Formation energy and band gap of crystals that contain oxygen

For 12 crystals that contain oxygen, the formation energy and band gap given here were calculated with PBEsol, using VASP 6.6.1. The column for mean atomic mass needs no calculation, since it follows from the chemical formula.

| crystal | structure | formation energy (eV/atom) | mean atomic mass (u) | band gap (eV) |
|---|---|---|---|---|
| Ba4ScTa2SbO12 | P4/mmm | -2.88 | 63.5 | 0.0 |
| BaSrCeSnO6 | Pmmm | -2.74 | 58.0 | 2.3 |
| CaAl2SnO6 | R-3 | -2.71 | 30.9 | 4.0 |
| RbKTa2O6 | C2/m | -2.70 | 58.2 | 3.6 |
| MgMoO4 | Cmcm | -2.37 | 30.7 | 3.9 |
| SiCO4 | C222_1 | -1.92 | 17.3 | 6.4 |
| RbLaCuO3 | Imm2 | -1.89 | 56.0 | 0.0 |
| WTeO6 | R32 | -1.56 | 50.9 | 1.7 |
| In2O3 | C2/c | -1.44 | 55.5 | 1.2 |
| CsNaH2O2 | Pm | -1.30 | 31.7 | 2.5 |
| ZnSnO2 | P4/nmm | -1.22 | 54.0 | 0.0 |
| ScI3O9 | P6_3 | -1.13 | 43.8 | 3.2 |

In general, the mean atomic mass tends to be lower where the band gap is larger, though not in every case. For RbKTa2O6 (band gap 3.6 eV, mean atomic mass 58.2 u) and WTeO6 (band gap 1.7 eV, mean atomic mass 50.9 u), the tendency fails: the larger band gap belongs to RbKTa2O6, yet its mean atomic mass is higher. With PBEsol, the calculated band gaps tend to be smaller than those found by measurement. Some of the crystals here exist only on paper, and calculations of this kind cannot show whether all of them can be made.